## Table of mean nearest-neighbour distance, degree of spin polarisation near the Fermi level and formation energy for crystals of four elements

I calculated the mean nearest-neighbour distance, degree of spin polarisation near the Fermi level and formation energy of 9 crystals of four elements with optB88-vdW, using SIESTA, and collected the results in the following table.

| crystal | structure | mean nearest-neighbour distance (Å) | degree of spin polarisation (%) | formation energy (eV/atom) |
|---|---|---|---|---|
| TiMoPb2O6 | Fm-3m | 2.1607 | 11.7 | -2.3341 |
| Ba2TaRuO6 | P4/mmm | 2.1700 | 20.8 | -2.8813 |
| BaCaRu2O6 | I-42m | 2.1257 | 28.9 | -2.1517 |
| SrCaRu2O6 | I-42m | 2.0960 | 31.8 | -2.1867 |
| Ni2SCl2O | Pmm2 | 2.1583 | 32.6 | -0.8085 |
| CaRu2PbO6 | I-42m | 2.1043 | 37.5 | -1.7109 |
| FeCoNiPt | Pmmm | 2.5821 | 49.8 | -0.1319 |
| TiTaN2O | Fmmm | 2.0359 | 89.8 | -1.6622 |
| Zn2CdCuO4 | Pm | 2.0017 | 91.1 | -1.3579 |

Zn2CdCuO4 had the highest degree of spin polarisation near the Fermi level of all the crystals, 91.1 %, whereas the degree of spin polarisation near the Fermi level of TiMoPb2O6 was the lowest, 11.7 %. When the crystals were compared, those with a higher degree of spin polarisation near the Fermi level mostly also had a higher formation energy. The trend was broken by TiTaN2O and Ni2SCl2O: although the degree of spin polarisation near the Fermi level of TiTaN2O (89.8 %) was higher than that of Ni2SCl2O (32.6 %), its formation energy (-1.6622 eV/atom) was lower than that of Ni2SCl2O (-0.8085 eV/atom). Splitting the table into the 4 crystals that contain ruthenium and the rest gave a mean degree of spin polarisation near the Fermi level of 29.8 % for the first group and 55.0 % for the second.